The table lists the ionisation energy and minimum direct gap of 6 films that contain germanium, calculated with r2SCAN in VASP. The crystal structures were relaxed beforehand with PBEsol.

```
crystal	crystal structure	film	ionisation energy (eV)	minimum direct gap (eV)
TiGeO4(001)	P-42_1m	5.9 Å	8.307	3.360
Si3Ge(11-20)	P3m1	7.7 Å, H-capped	5.003	2.316
SiGeO4(001)	P-42_1m	11.2 Å	6.776	1.513
CdGeP2(110)	I-42d	4.0 Å	5.843	1.472
ZnGeAs2(11-20)	R3m	4.0 Å	5.560	1.335
Ge3TeSeS(010)	Cm	7.9 Å	4.945	1.058
```

Minimum direct gap ranges from 1.058 eV for Ge3TeSeS(010) to 3.360 eV for TiGeO4(001). On the whole, sorting by minimum direct gap also sorts by ionisation energy, with some departures. The tendency fails for Si3Ge(11-20) and CdGeP2(110). Although Si3Ge(11-20) has the larger minimum direct gap (2.316 eV against 1.472 eV), its ionisation energy is lower (5.003 eV against 5.843 eV).